**Refractive index and band gap of crystals that contain zirconium**

Here you find 12 crystals that contain zirconium with their refractive index and band gap, all calculated with PBEsol using VASP. As is usual for PBEsol, the calculated band gaps tend to be smaller than the measured ones.

```
crystal                    long-wavelength refractive index  band gap (eV)
Cs2ZrCl6 (Fm-3m)                                       1.75            3.6
ZrTiO4 (Pmc2_1)                                        1.95            2.8
CaZrO3 (cubic perovskite)                              2.16            3.3
ZrSnO4 (Cmmm)                                          2.17            2.1
KLaZr2O6 (P4/mmm)                                      2.19            3.0
Ba2ZrHfO6 (I4/m)                                       2.20            3.3
Ba2ZrTiO6 (Amm2)                                       2.28            2.7
Zr3HfO8 (P-42m)                                        2.34            4.1
ZrHf2TiO8 (P-42m)                                      2.38            3.4
Zr2HfTiO8 (I-42m)                                      2.38            3.4
Ba2SrZrTi2O9 (P-3m1)                                   2.43            2.1
ZrCoAs (half-Heusler)                                  4.24            1.2
```

No crystal in the table has a refractive index above that of ZrCoAs (4.24) or below that of Cs2ZrCl6 (1.75). Sorting the table by refractive index does not bring the band gap values into any recognizable order. With refractive index values of 2.17 and 2.20, ZrSnO4 and Ba2ZrHfO6 are hard to tell apart by refractive index. Their band gap separates them clearly, 2.1 eV against 3.3 eV.